### Calculated degree of spin polarisation near the Fermi level, maximum atomic spin moment and mean nearest-neighbour distance of crystals that contain cobalt

This table gives degree of spin polarisation near the Fermi level, maximum atomic spin moment and mean nearest-neighbour distance for 13 crystals that contain cobalt. Calculations done in VASP 6.6.1 at the PBEsol level.

```
crystal     structure  degree of spin polarisation (%)  max. spin moment of an atom (μB)  mean nearest-neighbour distance (Å)
BeFeCo2        P4/mmm                             11.1                              2.40                                 2.33
CoIr5Si2Ge         Pm                              1.3                              0.89                                 2.36
Ga2Fe4Co         R-3m                             20.4                              2.16                                 2.40
Al5Co4Au           Cm                             23.7                              0.57                                 2.41
MnFeCo2          P2/m                              3.6                              2.38                                 2.41
MnFe3Co2       P4/mmm                              0.6                              2.69                                 2.41
CoNiCu             Cm                             68.8                              1.61                                 2.42
Fe2Co5Ni3        P3m1                             54.2                              2.13                                 2.43
Fe2Co5Cu3        P3m1                             35.0                              2.20                                 2.44
ZnFeCo2Ni4       Pmm2                             57.7                              2.65                                 2.45
Ti2Co2SiGe      P-6m2                             52.1                              1.06                                 2.46
Mn2CoRh       Heusler                             78.3                              3.06                                 2.52
CoCu2Pt           R3m                             58.6                              1.71                                 2.53
```

Where the mean nearest-neighbour distance is larger, the degree of spin polarisation near the Fermi level is mostly higher as well. Compare Ti2Co2SiGe and CoNiCu. Ti2Co2SiGe has the larger mean nearest-neighbour distance, 2.46 Å against 2.42 Å. But its degree of spin polarisation near the Fermi level is lower, 52.1 % against 68.8 %.

The degree of spin polarisation near the Fermi level of Mn2CoRh is the highest here, 78.3 %. That of MnFe3Co2 is the lowest, 0.6 %. Average degree of spin polarisation near the Fermi level: 60.2 % over the 3 crystals that contain nickel, 28.5 % over all others.

A calculation like this does not prove a crystal can be made. Some entries here are paper crystals only.